Calculated values of maximum atomic spin moments follow for 9 crystals that contain oxygen. Method: LDA. Program: CP2K. The input structures had already been relaxed using PBEsol. Note on the mass column: it is taken from the formula and was not calculated.

```
crystal            mean atomic mass (u)  max. spin moment of an atom (μB)
Sc2AlFeO6 (R-3)                   26.87                               4.1
La2FeBiO6 (R-3)                   63.86                               4.0
InFe3O6 (R3)                      37.83                               3.9
Mn2CdSiO6 (P-3m1)                 34.64                               3.8
CrAs2O6 (P-31m)                   33.09                               2.9
Ca3Mn2O7 (Cmcm)                   28.51                               2.8
V2NiO6 (C2/m)                     28.51                               1.4
ZnCoO3 (R-3)                      34.46                               0.7
CrCoBi2O6 (P4mm)                  62.49                               0.0
```

There is no clear trend between the mean atomic mass and the maximum atomic spin moment here. With 34.64 u and 34.46 u, Mn2CdSiO6 and ZnCoO3 match in mean atomic mass. In maximum atomic spin moment they differ, at 3.8 μB and 0.7 μB.